The formation energy, mean nearest-neighbour distance and density of states near the Fermi level shown here for 15 crystals that contain tantalum are calculated values. VASP was used, with PBEsol as the method. No calculation is needed for the mean atomic mass, which is given by the formula.

```
crystal            structure  mean atomic mass (u)  formation energy (eV/atom)  mean nearest-neighbour distance (Å)  DOS within 0.2 eV of the Fermi level (states/eV per atom)
Zr2Ta3                  R-3m                   145                       0.123                               2.8657                                                      1.640
TiTaNb2                 Pmmm                   104                       0.032                               2.8111                                                      1.625
TaNbSi2              Heusler                    83                      −0.209                               2.7068                                                      0.759
Ta6AuPd                 Pm-3                   174                      −0.121                               2.6418                                                      1.198
TiTaAl3Co3              R-3m                    61                      −0.264                               2.6274                                                      0.630
ScTaCdAs                Pmmn                   103                      −0.193                               2.6043                                                      0.634
TaNbAsP                 Imm2                    95                      −0.868                               2.5381                                                      0.152
TaP                    P-62m                   106                      −0.368                               2.4180                                                      0.351
ZrTa2C3               I4/mmm                    82                      −0.761                               2.2264                                                      0.298
ScTaN2              P6_3/mmc                    63                      −1.856                               2.1963                                                      0.019
TaPbO3      cubic perovskite                    87                      −2.137                               2.1882                                                      0.428
TaNb4N5                 R-3m                    62                      −1.185                               2.1820                                                      0.457
TaNbVN3                 Amm2                    61                      −1.326                               2.1454                                                      0.142
TiTaO4                 P-4m2                    49                      −2.823                               1.9766                                                      0.743
TaVO4                  I-4m2                    49                      −2.642                               1.9751                                                      0.490
```

Crystals with a higher formation energy tend to have a larger mean nearest-neighbour distance as well. This does not hold for every pair. TaNb4N5 has a higher formation energy than ScTaN2 (−1.185 eV/atom against −1.856 eV/atom), but a smaller mean nearest-neighbour distance (2.1820 Å against 2.1963 Å). The mean formation energy is −2.534 eV/atom for the 3 crystals that contain oxygen and −0.583 eV/atom for all others. Among the listed crystals, the formation energy is highest for Zr2Ta3, at 0.123 eV/atom, and lowest for TiTaO4, at −2.823 eV/atom.